Work function and density of states near the Fermi level across films with (110) faces

Calculations with PBE in CP2K supplied the work function and density of states near the Fermi level shown for the 8 films with (110) faces in this table. Atomic positions and cells were taken from a prior relaxation with PBEsol.

```
crystal,crystal structure,film,work function (eV),DOS within 0.2 eV of the Fermi level (states/eV per atom)
TiNbC2(110),P4/mmm,8.8 Å,3.9,0.247
TiAlNi2(110),–,"8 Å, Ti at the surface",4.2,0.595
TiTaSi4(110),F222,6.2 Å,4.4,0.645
AlNi2Cu(110),Pmm2,4.2 Å,4.8,0.724
W3Mo2(110),C2/m,12.6 Å,4.2,0.732
AlCo(110),CsCl type,6.0 Å,4.9,0.852
WMoN(110),Imma,5.9 Å,4.3,0.892
CuIr(110),P4/mmm,15.0 Å,5.2,1.590
```

The work function ranges from 3.9 eV for TiNbC2(110) to 5.2 eV for CuIr(110). On the whole, the work function follows the density of states near the Fermi level. Where the density of states near the Fermi level is higher, the work function is usually larger too.

Not every pair follows it, however. For W3Mo2(110) the density of states near the Fermi level is 0.732 states/eV per atom and for TiTaSi4(110) it is 0.645 states/eV per atom, so W3Mo2(110) has the higher density of states near the Fermi level, but its work function of 4.2 eV is smaller than the 4.4 eV found for TiTaSi4(110). WMoN(110) is also an exception when set beside AlNi2Cu(110), because its density of states near the Fermi level of 0.892 states/eV per atom is higher than the 0.724 states/eV per atom of AlNi2Cu(110) while its work function of 4.3 eV is smaller than the 4.8 eV of AlNi2Cu(110). Averaged over the 3 crystals that contain titanium, the work function is 4.2 eV, against 4.7 eV for the rest.